Here we list 10 point defects in crystals that contain silicon together with their maximum shift of a host atom and outward shift of the neighbours. The values are results of GFN1-xTB calculations that we run in tblite.

```
crystal   crystal structure                                                                                       defect  max. shift of a host atom (Å)  mean outward shift of neighbours (Å)
SiGe2Sn3               P3m1                                                                 Si vacancy, cell of 23 atoms                            1.7                                 -0.45
Si3Sn                   R3m                                                                 Sn vacancy, cell of 27 atoms                            0.9                                 -0.51
Si3Ge                  Imm2  Si vacancy (next to 1 Ge and 3 Si), +1% biaxial strain in the (010) plane, cell of 31 atoms                            0.8                                  0.17
Si4SnC5                 I-4                                            Sn-on-C antisite (next to 4 Si), cell of 40 atoms                            0.4                                  0.44
SiSn               wurtzite                                                          Si-on-Sn antisite, cell of 36 atoms                            0.3                                 -0.22
Si2GeSn                 R3m                                                          Sn-on-Ge antisite, cell of 52 atoms                            0.2                                  0.16
SiGe4Sn                P3m1                                  Sn-on-Ge antisite (next to 3 Ge and 1 Sn), cell of 24 atoms                            0.1                                  0.13
Si4Ge11C                 Pm                                                  Ge vacancy (site 7 of 11), cell of 31 atoms                            0.1                                 -0.02
Si5Ge3                 C2/c                                            Ge-on-Si antisite (site 3 of 3), cell of 32 atoms                            0.0                                  0.04
SiGeSn2                 R3m                                                          Si-on-Ge antisite, cell of 28 atoms                            0.0                                 -0.03
```

Sorting by maximum shift of a host atom does not bring the outward shift of the neighbours values into any clear order. Of all crystals in the table, the Sn-on-C antisite in Si4SnC5 has the largest outward shift of the neighbours (0.44 Å) and the Sn vacancy in Si3Sn the smallest (-0.51 Å).